### Calculated volume per atom, net spin moment per atom and density of states near the Fermi level for crystals of space group P-6m2

Logged here are 8 crystals of space group P-6m2 with their volume per atom, net spin moment per atom and density of states near the Fermi level, computed at the PBE level using VASP 6.6.1. The column of mean atomic mass comes from the chemical formula, not from the calculations.

```
crystal    volume per atom (Å³)  mean atomic mass (u)  net moment per atom (μB)  DOS within 0.2 eV of the Fermi level (states/eV per atom)
Fe2BiP                     15.7                 87.91                       0.5                                                        1.2
CoNiRu2                    12.4                 79.94                       0.2                                                        1.1
Co2CuRu                    12.0                 70.62                       0.7                                                        1.0
FeCo9                      10.9                 58.62                       1.7                                                        0.9
Ta3Mn3Sn2                  16.9                118.14                       0.7                                                        0.9
GaFe6Sn                    13.0                 65.44                       1.6                                                        0.6
TaFeN2                     10.3                 66.20                       0.8                                                        0.3
FeBC                        7.9                 26.22                       0.9                                                        0.3
```

Taken across the table, the crystals with the higher mean atomic mass mostly show the larger volume per atom too. Compare Co2CuRu and GaFe6Sn. Although Co2CuRu has the higher mean atomic mass (70.62 u, with 65.44 u for GaFe6Sn), its volume per atom is smaller, at 12.0 Å³ against 13.0 Å³. Of the crystals listed, Ta3Mn3Sn2 has the largest volume per atom, at 16.9 Å³, whilst FeBC has the smallest, at 7.9 Å³.